The table gives calculated values for 9 crystals of four elements. It shows the volume per atom, density and minimum optical phonon frequency. We used PBEsol in the unnamed code for all of them.

| crystal | volume per atom (Å³) | density (g/cm³) | min. optical phonon at Γ (cm⁻¹) |
|---|---|---|---|
| Mg2GaAgTe4 (I-42m) | 31.6 | 4.8 | 36.45 |
| GaIn4Sb2P3 (Cm) | 27.5 | 5.2 | 28.29 |
| Y2CuPSe2 (I-4m2) | 27.2 | 4.4 | 20.29 |
| AlGaIn2P4 (P-4m2) | 22.7 | 4.1 | 61.81 |
| HfTi2WSi4 (Pmm2) | 15.3 | 7.7 | 69.11 |
| HfTiPb2O6 (R3m) | 13.2 | 9.3 | -65.23 |
| Sr2TiNbO6 (I4/m) | 12.3 | 5.5 | 21.81 |
| ZrHfRuN3 (P3m1) | 10.8 | 10.6 | 114.81 |
| Ti2NbC2N (I4mm) | 10.1 | 6.2 | 210.23 |

ZrHfRuN3 has the highest density in the table, at 10.6 g/cm³. AlGaIn2P4 has the lowest density, at 4.1 g/cm³. In most cases, a larger volume per atom goes with a lower density. There may be exceptions. Mg2GaAgTe4 does not fit the trend when compared with AlGaIn2P4. It has the larger volume per atom of the two (31.6 Å³ and 22.7 Å³). However, its density is higher (4.8 g/cm³ and 4.1 g/cm³). Why is Mg2GaAgTe4 denser than AlGaIn2P4 if its atoms take more space? Its atoms are heavier on average. The mean atomic mass of Mg2GaAgTe4 is 92 u, and that of AlGaIn2P4 is 56 u. 3 crystals in the table contain hafnium. Their mean density is 9.2 g/cm³. The other crystals have a mean density of 5.0 g/cm³. In the table, a negative phonon frequency stands for an imaginary frequency. An imaginary frequency means that the structure is not stable in this form.